**Table of maximum atomic spin moment, mean nearest-neighbour distance and density: crystals of space group R-3**

We ran PBE calculations in VASP for 7 crystals of space group R-3, and the table shows the resulting maximum atomic spin moment, mean nearest-neighbour distance and density.

| crystal | max. spin moment of an atom (μB) | mean nearest-neighbour distance (Å) | density (g/cm³) |
|---|---|---|---|
| MnFeC2O6 | 4.523 | 1.4767 | 3.74 |
| CdFe2Sb2P6O24 | 4.070 | 1.6160 | 3.73 |
| MnCrO3 | 3.422 | 1.9770 | 5.19 |
| MnNiO3 | 2.901 | 1.9358 | 5.53 |
| CoNiC2O6 | 2.568 | 1.4598 | 4.21 |
| MgFeO3 | 1.701 | 1.9195 | 4.38 |
| NiSnO3 | 1.560 | 2.0680 | 6.51 |

On the whole, maximum atomic spin moment and density move in opposite directions here: a larger maximum atomic spin moment usually comes with a lower density. One exception is MnCrO3. Its maximum atomic spin moment is larger than that of CoNiC2O6 (3.422 μB against 2.568 μB), yet its density is higher (5.19 g/cm³ against 4.21 g/cm³). The same happens with MnNiO3 and MgFeO3. Although MnNiO3 has a larger maximum atomic spin moment than MgFeO3 (2.901 μB versus 1.701 μB), its density of 5.53 g/cm³ is higher than that of MgFeO3, which is 4.38 g/cm³. The maximum atomic spin moment spans from 1.560 μB for NiSnO3 up to 4.523 μB for MnFeC2O6.